**Point defects in crystals that contain molybdenum: outward shift of the neighbours, defect formation energy and maximum shift of a host atom**

Listed below are 18 point defects in crystals that contain molybdenum. For each, the outward shift of the neighbours, defect formation energy and maximum shift of a host atom were calculated with rev-vdW-DF2, using VASP.

| crystal | crystal structure | defect | mean outward shift of neighbours (Å) | defect formation energy (eV) | max. shift of a host atom (Å) |
|---|---|---|---|---|---|
| WMo3Te8 | Imm2 | Te vacancy (site 1 of 4), cell of 23 atoms | -0.1 | 2.897 | 0.10 |
| TaMoTe2S2 | P-6m2 | Te vacancy, cell of 23 atoms | -0.2 | 0.753 | 0.26 |
| TaMoSe2S2 | P-6m2 | S vacancy, cell of 23 atoms | 0.2 | 3.098 | 0.40 |
| W2Mo2Te3Se5 | Cm | Te-on-Se antisite (site 1 of 5), cell of 24 atoms | 0.0 | 0.755 | 0.08 |
| TaMoTeSe3 | P3m1 | Mo-on-Se antisite (site 1 of 3), cell of 24 atoms | -0.2 | 3.504 | 0.21 |
| Mo2SeS3 | P-6m2 | S vacancy (site 2 of 3), cell of 35 atoms | 0.0 | 3.277 | 0.08 |
| WMoO4 | P-6m2 | O vacancy (next to 3 Mo), +2% biaxial strain in the (0001) plane, cell of 23 atoms | 0.0 | 4.684 | 0.06 |
| MoAsI | P6_3mc | I-on-As antisite, cell of 24 atoms | 0.2 | 0.179 | 0.25 |
| WMoTe2Se2 | P3m1 | W vacancy, cell of 23 atoms | 0.0 | 2.973 | 0.36 |
| WMoTe3Se | Cm | Se-on-W antisite (next to 3 Se and 3 Te), cell of 24 atoms | 0.2 | 2.740 | 0.59 |
| MoTeSe | P3m1 | Te vacancy (site 1 of 4), cell of 35 atoms | 0.0 | 2.461 | 0.04 |
| Mo2TeSe2S | P3m1 | Te vacancy, cell of 23 atoms | -0.1 | 1.924 | 0.10 |
| HfMoTeSe3 | P3m1 | Mo vacancy, cell of 23 atoms | 0.0 | 4.756 | 0.07 |
| Mo2Se3S | P3m1 | Se vacancy (site 3 of 3), cell of 23 atoms | 0.0 | 2.962 | 0.05 |
| WMo3Se8 | P-6m2 | Mo vacancy (site 1 of 2), cell of 35 atoms | 0.0 | 5.219 | 0.02 |
| TiMo3S8 | P-6m2 | Mo vacancy (site 1 of 2), cell of 35 atoms | 0.1 | 6.758 | 0.14 |
| ReMo3S8 | Pmm2 | Mo vacancy (site 3 of 3), cell of 23 atoms | 0.0 | 6.359 | 0.05 |
| TaReMo2S8 | Pmm2 | Ta-on-Mo antisite (site 2 of 2), cell of 24 atoms | 0.0 | -0.437 | 0.03 |

In this table, the maximum shift of a host atom does not follow the defect formation energy in any clear way. The highest defect formation energy in the table belongs to the Mo vacancy in TiMo3S8, at 6.758 eV. The lowest belongs to the Ta-on-Mo antisite in TaReMo2S8, at -0.437 eV.

The pure elements serve as the source and sink of exchanged atoms. All defects are neutral.